## Entropy at 298 K, Poisson's ratio and elastic constant C11 of crystals with the fcc structure

Below are calculated values of entropy at 298 K, Poisson's ratio and elastic constant C11 for 11 crystals with the fcc structure. The calculations used PET-OMAD-S in UPET 0.3.1.

| crystal | entropy at 298 K (J/(K·mol of atoms)) | Poisson's ratio | C11 (GPa) |
|---|---|---|---|
| Ba | 63.15 | 0.198 | 9 |
| Au | 48.54 | 0.447 | 177 |
| Y | 44.35 | 0.238 | 57 |
| Ca | 41.76 | 0.297 | 22 |
| Ag | 40.74 | 0.339 | 148 |
| Tc | 35.80 | 0.336 | 349 |
| Pd | 35.59 | 0.425 | 220 |
| Cu | 31.74 | 0.347 | 185 |
| Ru | 30.31 | 0.241 | 545 |
| Mn | 29.80 | 0.369 | 319 |
| Fe | 25.01 | 0.230 | 493 |

Crystals with a higher elastic constant C11 mostly have a lower entropy at 298 K. The tendency has exceptions. Compare Au with Ca. The elastic constant C11 of Au is higher, at 177 GPa versus 22 GPa. Its entropy at 298 K, at 48.54 J/(K·mol of atoms) versus 41.76 J/(K·mol of atoms), is higher all the same. Of all entries, Ba shows the highest entropy at 298 K (63.15 J/(K·mol of atoms)). The lowest entropy at 298 K belongs to Fe (25.01 J/(K·mol of atoms)).